Point defects in crystals that contain nitrogen: computed distance to the site's neighbours and change in volume per atom

In the following table, 9 point defects in crystals that contain nitrogen are compared by their distance to the site's neighbours and change in volume per atom, each value calculated with GFN1-xTB in tblite 0.8.0.

\begin{tabular}{lrrrr}
\hline
crystal & crystal structure & defect & mean distance to neighbours (Å) & change in volume (\%) \\
\hline
B4AsN3 & Pmm2 & 6.25\% Ge & 2.119 & 6.08 \\
BN & I-4m2 & 6.25\% Si, −2\% biaxial strain in the (001) plane & 1.774 & 4.31 \\
Si3N4 & P6\_3/m & 12.5\% C & 1.891 & 2.20 \\
Ti4C3N & Pm-3m & F-doped, cell of 32 atoms & 2.258 & 1.11 \\
Ti2N & I4\_1/amd & 25\% C & 2.123 & 1.05 \\
AlB5N6 & R3 & O-doped, cell of 48 atoms & 1.595 & 1.05 \\
TiN & rock salt & 6.25\% Sc & 2.141 & 0.26 \\
Ti2CN & Cmmm & 12.5\% Sn & 2.113 & -2.27 \\
B4PN3 & Pmm2 & C-doped, cell of 32 atoms & 1.620 & -4.75 \\
\hline
\end{tabular}

Comparing change in volume per atom with distance to the site's neighbours across the table reveals no clear pattern. The distance to the site's neighbours spans from 1.595 Å for O-doped AlB5N6 up to 2.258 Å for F-doped Ti4C3N. Averaged over the 4 crystals that contain titanium, the distance to the site's neighbours is 2.159 Å. For the remaining crystals the mean is 1.800 Å.